## Computed effective electron mass, volume per atom and band gap for crystals of two elements

For 9 crystals of two elements, the table gives the effective electron mass, volume per atom and band gap as calculated with LDA in VASP. The mean atomic mass is not computed but derived from the chemical formula.

| crystal | structure | mean atomic mass (u) | electron mass (mₑ) | volume per atom (Å³) | band gap (eV) |
|---|---|---|---|---|---|
| ZrO2 | P2_1/c | 41.1 | 1.329 | 11.38 | 3.586 |
| K2Te | antifluorite | 68.6 | 0.281 | 41.72 | 2.146 |
| SnO2 | P2_13 | 50.2 | 0.384 | 19.12 | 1.963 |
| Ag2S | Pn-3m | 82.6 | 0.369 | 24.29 | 1.753 |
| CuI | P3m1 | 95.2 | 0.193 | 24.47 | 1.587 |
| BaS2 | C2/c | 67.2 | 0.370 | 27.35 | 1.409 |
| BP | zinc blende | 20.9 | 0.310 | 11.38 | 1.161 |
| AlSb | wurtzite | 74.4 | 0.149 | 28.78 | 0.974 |
| RuP2 | Pnnm | 54.3 | 0.663 | 14.15 | 0.446 |

Among these crystals, ZrO2 has the largest effective electron mass, at 1.329 mₑ, and AlSb the smallest effective electron mass, at 0.149 mₑ. The crystals with a larger volume per atom mostly have a smaller effective electron mass. SnO2 runs against this tendency: its volume per atom is larger than that of BP (19.12 Å³ vs. 11.38 Å³), but its effective electron mass is larger (0.384 mₑ vs. 0.310 mₑ).